For 12 films with (100) faces, the band gap and electron affinity were calculated with HSE06, using VASP. The values are collected below. Structural relaxation was done first, with PBEsol, and the calculations here were run on the resulting structures.

| crystal | crystal structure | film | band gap (eV) | electron affinity (eV) |
|---|---|---|---|---|
| In3Sb2As(100) | I-4m2 | 9.1 Å | 1.3 | 3.72 |
| ZrSe2(100) | P2_1/c | 6.4 Å | 0.5 | 4.91 |
| GaPO4(100) | I-4 | 9.9 Å | 5.1 | 4.65 |
| LaTaSi2O8(100) | I-4m2 | 3.4 Å | 3.3 | 4.46 |
| ZrHfO4(100) | P2_1 | 10.1 Å | 4.9 | 3.19 |
| Zr5Ti5S2O18(100) | – | 10 Å, S at the surface | 3.8 | 4.25 |
| KLaTiO4(100) | P4/nmm | 5.7 Å | 3.9 | 1.33 |
| LiBeAs(100) | P4/nmm | 14.9 Å | 1.9 | 2.65 |
| CdPbS2(100) | Pmn2_1 | 7.7 Å | 2.4 | 3.28 |
| TaBiTe4(100) | Pmn2_1 | 7.7 Å | 1.0 | 4.17 |
| YAgTe2(100) | P-42_1m | 6.9 Å | 2.0 | 3.79 |
| Al2Ga2InP5(100) | I-4m2 | 7.8 Å | 1.8 | 3.98 |

The electron affinities do not follow the band gaps in any clear way in these data.